# A look at crystals of space group R-3c through their band gaps

None of the numbers in this table were measured. They are the band gaps of 6 crystals of space group R-3c, computed with LDA in Elk. The crystal structures used here had been relaxed beforehand with a different method, PBE. One column is different in kind: the mean atomic mass is simply worked out from the formula of each crystal.

```
crystal  band gap (eV)  mean atomic mass (u)
AlH3              1.78                  7.50
AlCl3             3.00                 33.33
Ti2O3             0.00                 28.75
Y2O3              4.32                 45.16
In2O3             0.82                 55.53
AlF3              7.17                 20.99
```

The band gap ranges from 0.00 eV for Ti2O3 up to 7.17 eV for AlF3. Among these crystals, no consistent link between the mean atomic mass and the band gap stands out. If we separate the 3 crystals that contain oxygen from the rest, the mean band gap comes to 1.71 eV for that group and 3.98 eV for the others.

With LDA, calculated band gaps usually come out smaller than those found in measurements.